# Crystals of three elements, calculated formation energy and volume per atom

All values in this table were calculated with LDA, using GPAW. It covers the formation energy and volume per atom of 10 crystals of three elements.

```
crystal          formation energy (eV/atom)  volume per atom (Å³)
Cd3SiTe (Pmmm)                       0.1716                 23.27
In2PN (P3m1)                        −0.0157                 19.48
Ga3BAs4 (P-43m)                     −0.1316                 19.80
WMoTe4 (Pmn2_1)                     −0.2103                 24.01
Ga2InAs3 (Imm2)                     −0.2712                 23.85
Nb6GaGe (Pm-3)                      −0.2781                 16.28
Al2AsP (Pmn2_1)                     −0.5348                 21.20
WMo3N2 (C2/m)                       −0.5542                 11.61
RbKCl2 (P4/mmm)                     −2.1231                 30.22
ZrSiO4 (F-43m)                      −3.2460                 22.83
```

Across these crystals, the formation energy gave no useful indication of the volume per atom. The upper end of the volume per atom range was 30.22 Å³, for RbKCl2. The lower end was 11.61 Å³, for WMo3N2.